# Worked example with point defects in crystals that contain scandium and their distance to the site's neighbours, change in volume per atom and maximum gap near the Fermi level

We calculated the distance to the site's neighbours, change in volume per atom and maximum gap near the Fermi level for 18 point defects in crystals that contain scandium and collected the results in the table below. The method was PBEsol, and the program was VASP.

| crystal | crystal structure | defect | mean distance to neighbours (Å) | change in volume (%) | max. gap near the Fermi level (eV) |
|---|---|---|---|---|---|
| YScSi2O7 | C2 | 7.14% N | 1.71 | 1.43 | 3.0 |
| ScBO3 | R-3c | Ge-doped, cell of 40 atoms | 1.80 | 2.00 | 2.5 |
| ScAlIn2O6 | R3 | Ge-doped, cell of 40 atoms | 1.95 | 1.53 | 2.4 |
| ScGaO3 | C2/m | 16.7% N | 2.04 | 1.95 | 2.1 |
| ScAlO3 | R3c | Hf-doped, cell of 40 atoms | 2.10 | 0.69 | 4.8 |
| ScGa2InO6 | P-3m1 | Cd-doped, cell of 30 atoms | 2.14 | 3.12 | 1.8 |
| Sc2ZnSnO6 | R3 | 16.7% N | 2.18 | 1.70 | 1.9 |
| YSc2AlN4 | R3m | Ti-doped, cell of 32 atoms | 2.18 | -2.68 | 0.3 |
| Y2ScInN4 | I-4m2 | Si-doped, cell of 32 atoms | 2.21 | -0.88 | 0.9 |
| Sc4InN5 | R-3m | 8.33% Hf | 2.22 | -0.03 | 0.3 |
| Sc2AlIn2N5 | R3m | 16.7% Sn | 2.22 | -0.06 | 0.9 |
| Sc3In2N5 | R-3m | Sn-doped, cell of 30 atoms | 2.24 | -0.17 | 1.1 |
| Sc2Al2In3N7 | R3m | 4.76% O | 2.28 | 0.34 | 1.5 |
| ScAl2GaN4 | Pmm2 | 12.5% Cd | 2.30 | 3.08 | 1.3 |
| YSc2InN4 | Pmm2 | 6.25% C, +2% biaxial strain in the (001) plane | 2.35 | 0.24 | 0.4 |
| Sc2AlIn3N6 | P3m1 | 11.1% Hg | 2.42 | 0.78 | 1.0 |
| Y2Sc2InN5 | R-3m | 6.67% Se | 2.56 | 4.28 | 0.6 |
| Sc2S3 | Fddd | Mg-doped, cell of 40 atoms | 2.58 | -0.28 | 0.8 |

The largest distance to the site's neighbours in the table belonged to Mg-doped Sc2S3, with 2.58 Å, and the smallest to YScSi2O7 with 7.14% N, with 1.71 Å. When we sorted the crystals by distance to the site's neighbours, the maximum gap near the Fermi level mostly went the other way: where the distance to the site's neighbours was larger, the maximum gap near the Fermi level was usually smaller.

The trend breaks for ScAl2GaN4 with 12.5% Cd and Ti-doped YSc2AlN4. Although the distance to the site's neighbours of ScAl2GaN4 with 12.5% Cd is larger (2.30 Å, compared with 2.18 Å for Ti-doped YSc2AlN4), the maximum gap near the Fermi level of ScAl2GaN4 with 12.5% Cd is larger (1.3 eV, compared with 0.3 eV). We found a further exception when we compared Sc2AlIn3N6 with 11.1% Hg with Sc4InN5 with 8.33% Hf. The distance to the site's neighbours of Sc2AlIn3N6 with 11.1% Hg was larger, at 2.42 Å against 2.22 Å, while its maximum gap near the Fermi level was larger, at 1.0 eV against 0.3 eV. We split the table into two groups. The 7 crystals that contain oxygen had a mean distance to the site's neighbours of 1.99 Å, and the rest had a mean of 2.32 Å.